**Calculated band gap, electron affinity and ionisation energy of films that contain bismuth**

I've put the band gap, electron affinity and ionisation energy of 10 films that contain bismuth into the table below. The figures come from HSE06 calculations run in the unnamed plane-wave code. The structures had already been relaxed with r2SCAN before any of these calculations.

| crystal | crystal structure | film | band gap (eV) | electron affinity (eV) | ionisation energy (eV) |
|---|---|---|---|---|---|
| Na3Bi(110) | Fm-3m | 10.8 Å | 0.22 | 3.10 | 3.32 |
| LaNiBi(110) | half-Heusler | 11.7 Å | 0.42 | 3.09 | 3.51 |
| BiAsSe(110) | Pnma | 7.0 Å | 0.73 | 4.22 | 4.95 |
| InBiS2(010) | P2_1/m | 11.1 Å | 0.90 | 4.52 | 5.43 |
| Sr2Ca2BiSbO(100) | I4mm | 4.8 Å | 0.96 | 2.29 | 3.24 |
| Ga4CdBi4S(010) | R3m | 8.9 Å | 0.99 | 3.62 | 4.61 |
| Sc2BiP(11-20) | P6_3/mmc | 3.8 Å | 1.40 | 4.44 | 5.84 |
| In3BiS6(010) | P2_1/m | 5.8 Å | 1.49 | 4.60 | 6.09 |
| Ba2FeBiO6(110) | Fm-3m | 8.7 Å | 1.80 | 3.96 | 5.76 |
| MoBiF6(10-10) | R-3 | 4.9 Å | 3.16 | 3.18 | 6.34 |

The table suggests that the ionisation energy tends to be higher in crystals whose electron affinity is larger, at least as a rule. InBiS2(010) has a larger electron affinity than MoBiF6(10-10) (4.52 eV against 3.18 eV), but its ionisation energy, 5.43 eV, is lower than that of MoBiF6(10-10), 6.34 eV. Split the table into the 3 crystals that contain sulfur and the rest, and the mean electron affinity is 4.25 eV in the first group and 3.47 eV in the second.